The band gaps reported here for 12 crystals of space group Fm-3m are calculated values. They were obtained with Elk, using LDA. The geometries were not relaxed in these calculations but had been optimized earlier with PBEsol. The mean atomic mass depends only on the chemical formula and is therefore not a result of the calculations.

| crystal | band gap (eV) | mean atomic mass (u) |
|---|---|---|
| Rb2TeCl6 | 2.4 | 56.8 |
| Tl2SnCl6 | 2.1 | 82.2 |
| Na2LiTlF6 | 3.3 | 37.1 |
| CuW3 | 0.0 | 153.8 |
| AlW3 | 0.0 | 144.6 |
| K2TeCl6 | 2.3 | 46.5 |
| CrW3 | 0.0 | 150.9 |
| AlAg3 | 0.0 | 87.6 |
| TaW3 | 0.0 | 183.1 |
| Na2LiInF6 | 4.8 | 28.2 |
| Cs2TeCl6 | 2.5 | 67.3 |
| Na6BrClO2 | 1.9 | 28.5 |

In general, a larger band gap is accompanied by a lower mean atomic mass. Counter to this tendency, the mean atomic mass of Cs2TeCl6 (67.3 u) is higher than that of Na6BrClO2 (28.5 u), even though the band gap of Cs2TeCl6 is larger (2.5 eV vs 1.9 eV). The band gap increases steadily in the series K2TeCl6 2.3 eV, Rb2TeCl6 2.4 eV, Cs2TeCl6 2.5 eV, where a single element is replaced by successively heavier members of its group.